Here 6 crystals of space group Pmc2_1 are listed with densities of states near the Fermi level. These values were calculated in Quantum ESPRESSO with RPBE. Before these calculations, all structures were relaxed with PBE. The mean atomic mass is taken from the formula, not from the calculations.

| crystal | DOS within 0.2 eV of the Fermi level (states/eV per atom) | mean atomic mass (u) |
|---|---|---|
| PdPtSi2 | 0.255 | 89 |
| NiPdSi2 | 0.262 | 55 |
| NiPdSiGe | 0.294 | 66 |
| CoPdSi2 | 0.295 | 55 |
| VPdSi2 | 0.686 | 53 |
| TiMoSi2 | 0.767 | 50 |

The density of states near the Fermi level ranges from 0.255 states/eV per atom for PdPtSi2 to 0.767 states/eV per atom for TiMoSi2. A higher density of states near the Fermi level mostly goes with a lower mean atomic mass. This is a tendency, not a strict rule. The tendency fails for NiPdSiGe and NiPdSi2. The density of states near the Fermi level is 0.294 states/eV per atom for NiPdSiGe and 0.262 states/eV per atom for NiPdSi2. The mean atomic mass is 66 u for NiPdSiGe and 55 u for NiPdSi2, so that of NiPdSiGe is higher.